## Calculated mean nearest-neighbour distance and density of crystals that contain antimony

Calculations with PBE in GPAW have given us the mean nearest-neighbour distance and density of 9 crystals that contain antimony, which are set out in the table below. We list the mean atomic mass only for reference, since it follows from the chemical formula and not from the calculations.

| crystal | structure | mean nearest-neighbour distance (Å) | mean atomic mass (u) | density (g/cm³) |
|---|---|---|---|---|
| BiSbO4 | C2/c | 2.031 | 65.8 | 7.95 |
| Ca2In2SbAs | P4mm | 2.870 | 84.4 | 4.71 |
| GaIn2Sb3 | C222_1 | 2.755 | 110.8 | 5.42 |
| Na2Sb2TeS3 | Cm | 2.714 | 64.2 | 4.06 |
| AlGaIn4Sb6 | P3m1 | 2.775 | 107.2 | 5.23 |
| CuAu3Sb4 | P2/m | 2.783 | 142.7 | 10.19 |
| Ga2SbAs | Pmm2 | 2.556 | 84.0 | 5.19 |
| Ga3SbAs2 | Pm | 2.524 | 80.1 | 5.13 |
| In2SbAs | Pmm2 | 2.749 | 106.6 | 5.42 |

The mean nearest-neighbour distance ranges from 2.031 Å for BiSbO4 up to 2.870 Å for Ca2In2SbAs. Looking across the table, the mean nearest-neighbour distance and the mean atomic mass mostly move together, so that a larger mean nearest-neighbour distance usually comes with a higher mean atomic mass. This tendency does not hold everywhere. Ca2In2SbAs has a larger mean nearest-neighbour distance than GaIn2Sb3 (2.870 Å against 2.755 Å), yet its mean atomic mass of 84.4 u is lower than the 110.8 u of GaIn2Sb3. With a mean nearest-neighbour distance of 2.714 Å against 2.524 Å for Ga3SbAs2, Na2Sb2TeS3 too has the larger mean nearest-neighbour distance of its pair, and yet its mean atomic mass, at 64.2 u, is lower than the 80.1 u found for Ga3SbAs2. Although the mean nearest-neighbour distance of GaIn2Sb3 (2.755 Å) is very close to that of CuAu3Sb4 (2.783 Å), the two differ clearly in mean atomic mass, with 110.8 u against 142.7 u.